**Computed values: density of states near the Fermi level, surface energy and work function of films with (100) faces that contain antimony**

GPAW was used with PBE to calculate the density of states near the Fermi level, surface energy and work function of 10 films with (100) faces that contain antimony. The table gives the results.

| crystal | crystal structure | film | DOS within 0.2 eV of the Fermi level (states/eV per atom) | surface energy (J/m²) | work function (eV) |
|---|---|---|---|---|---|
| Ba2Sb(100) | I4/mmm | 10.6 Å | 0.620 | 0.321 | 2.1 |
| LaCuSbO(100) | P4/nmm | 6.1 Å | 0.114 | 0.616 | 2.4 |
| LuZrSb(100) | I4/mmm | 4.3 Å | 1.532 | 1.308 | 3.7 |
| SrCu2Sb2(100) | P4/nmm | 11.5 Å | 0.315 | 0.553 | 3.9 |
| MgAgSb(100) | P4/nmm | 11.1 Å | 0.165 | 0.444 | 4.0 |
| AlSb(100) | I-4m2 | 5.5 Å | 0.315 | 0.218 | 4.1 |
| LaPd2Sb2(100) | P4/nmm | 9.4 Å | 0.564 | 0.710 | 4.1 |
| GaSb(100) | I-4m2 | 16.6 Å | 0.437 | 0.320 | 4.2 |
| Cu2Sb(100) | P4/nmm | 10.1 Å | 0.304 | 0.749 | 4.5 |
| TiFeSb4(100) | I422 | 13.3 Å | 0.595 | 0.542 | 4.6 |

The work function is largest for TiFeSb4(100) and smallest for Ba2Sb(100). The values are 4.6 eV and 2.1 eV. Here the surface energy does not follow the work function in any clear pattern.